Computed volume per atom and density of selected crystals that contain platinum

For 7 crystals that contain platinum, the volume per atom and density were calculated with PET-MAD-S 1.6, using UPET, and are listed in the table. Unlike the other columns, the mean atomic mass is taken from the formula, not calculated.

| crystal | structure | mean atomic mass (u) | volume per atom (Å³) | density (g/cm³) |
|---|---|---|---|---|
| BaHfPt2Bi2 | R3m | 187 | 27.8 | 11.2 |
| HfPt | Cmcm | 187 | 18.6 | 16.7 |
| CuPt | C2/m | 129 | 13.6 | 15.7 |
| Al6Ni3PtRh2 | Pmm2 | 62 | 12.8 | 8.0 |
| K2PtF6 | P-3m1 | 43 | 14.6 | 4.9 |
| BaPtGe | P2_13 | 135 | 26.3 | 8.5 |
| NiPt3Si4 | Pm | 95 | 14.3 | 10.9 |

Crystals with a larger volume per atom tend to have a higher mean atomic mass as well. Compare K2PtF6 with CuPt: the volume per atom is 14.6 Å³ for K2PtF6 and 13.6 Å³ for CuPt, so K2PtF6 has the larger volume per atom. Its mean atomic mass, however, is lower, 43 u against 129 u. Of all entries, Al6Ni3PtRh2 shows the smallest volume per atom, 12.8 Å³, while BaHfPt2Bi2 shows the largest, 27.8 Å³.